Change in volume per atom and distance to the site's neighbours across point defects in crystals that contain selenium

Calculated change in volume per atom and distance to the site's neighbours for 11 point defects in crystals that contain selenium follow. Method: LDA, program: VASP 6.6.1.

| crystal | crystal structure | defect | change in volume (%) | mean distance to neighbours (Å) |
|---|---|---|---|---|
| Cd4PbSe5 | Imm2 | 25% Al | −6.830 | 2.4176 |
| MoSeS | P-3m1 | 25% N, −3% biaxial strain in the (0001) plane | −4.088 | 2.0255 |
| Hg4TeSe2S | Amm2 | 6.25% Cu | −2.514 | 2.4055 |
| WSeS | P-3m1 | 12.5% P | −1.623 | 2.4152 |
| WSe2 | P6_3/mmc | C-doped, cell of 24 atoms | −0.715 | 2.0187 |
| Cu4SeO | P-43m | Bi-doped, cell of 24 atoms | −0.505 | 2.5224 |
| TlSe | I4/mcm | S-doped, cell of 32 atoms | −0.445 | 2.5680 |
| ZnCdSe2 | R3m | Mg-doped, cell of 28 atoms | 1.129 | 2.5663 |
| TaTeSe | R3m | 25% Bi | 1.675 | 2.9020 |
| PbSe | rock salt | 6.25% I | 1.812 | 3.2094 |
| Zn2CdSe3 | P3m1 | Bi-doped, cell of 24 atoms | 2.048 | 2.7148 |

The largest change in volume per atom in the table belongs to Bi-doped Zn2CdSe3 (2.048 %), the smallest to Cd4PbSe5 with 25% Al (−6.830 %). The table shows a tendency for change in volume per atom to follow distance to the site's neighbours. Crystals with a larger distance to the site's neighbours mostly have a larger change in volume per atom. An exception: Cd4PbSe5 with 25% Al has a larger distance to the site's neighbours than C-doped WSe2 (2.4176 Å, 2.0187 Å), while its change in volume per atom of −6.830 % is smaller than the −0.715 % of C-doped WSe2.